# Memo on band gap on the k-point mesh and maximum atomic spin moment of crystals of space group P4_2nm

The band gap on the k-point mesh and maximum atomic spin moment of 18 crystals of space group P4_2nm are tabulated below. I obtained them from calculations with r2SCAN, carried out in VASP. The geometries come from an earlier relaxation with PBE+U. Zero stands for any gap under 0.1 eV. Mean atomic mass is fixed by the formula, so it is not a result of these calculations. I cannot judge from these calculations whether each of these crystals can be made. Some exist only as calculated structures on paper.

| crystal | gap on the k-point mesh (eV) | max. spin moment of an atom (μB) | mean atomic mass (u) |
|---|---|---|---|
| LiNi2F6 | 0.00 | 2.1 | 26.48 |
| Fe2AgF6 | 0.00 | 4.2 | 37.06 |
| FeCuPdF6 | 0.00 | 4.1 | 37.76 |
| VFeReO6 | 0.00 | 3.9 | 43.22 |
| MgCrHgF6 | 0.00 | 3.7 | 43.43 |
| LiVFeF6 | 0.19 | 3.8 | 25.30 |
| MnCrSnO6 | 0.31 | 2.9 | 35.74 |
| NaCoPtF6 | 0.55 | 2.8 | 43.44 |
| MnCoHgF6 | 0.66 | 4.6 | 47.61 |
| FeCoAgF6 | 0.76 | 4.2 | 37.40 |
| VNiAuF6 | 0.94 | 1.9 | 46.73 |
| NiAgRhF6 | 1.04 | 1.8 | 42.61 |
| GaTlFeF6 | 1.06 | 3.7 | 49.33 |
| LiZnCoF6 | 1.07 | 3.2 | 27.25 |
| LiMnRhF6 | 1.68 | 4.6 | 30.98 |
| LiScCoF6 | 1.99 | 2.8 | 24.98 |
| LiMnCrF6 | 2.13 | 4.6 | 25.32 |
| InFeF6 | 2.82 | 4.3 | 35.58 |

Mean maximum atomic spin moment: 1.9 μB for the 3 crystals that contain nickel, 3.8 μB for the others. There is no consistent pattern linking maximum atomic spin moment to band gap on the k-point mesh among these entries.